The following table gives calculated values of Poisson's ratio, mean nearest-neighbour distance and elastic constant C44 for 8 crystals that contain niobium. All values were obtained with PET-OMAD-S in UPET.

```
crystal   structure  Poisson's ratio  mean nearest-neighbour distance (Å)  C44 (GPa)
NbIr6Mo       P-6m2            0.276                                2.705        160
Nb3Ru2N5       R-3m            0.311                                2.129        131
NbSi3C4        P3m1            0.357                                1.925         16
NbSnC2          R3m            0.362                                2.101         27
NbMo      CsCl type            0.371                                2.766         42
NbAuN2         R-3m            0.375                                2.042         22
NbCu3Te4      I-42m            0.416                                2.568         13
Zr2TiNb3      P-6m2            0.452                                2.741          1
```

Of the crystals listed, NbIr6Mo has the highest elastic constant C44, at 160 GPa, and Zr2TiNb3 the lowest elastic constant C44, at 1 GPa. As a rule, though with some exceptions, the crystals with a higher elastic constant C44 are those with a lower Poisson's ratio. NbMo departs from this tendency. Its elastic constant C44 is higher than that of NbSi3C4 (42 GPa against 16 GPa), yet its Poisson's ratio is higher (0.371 against 0.357).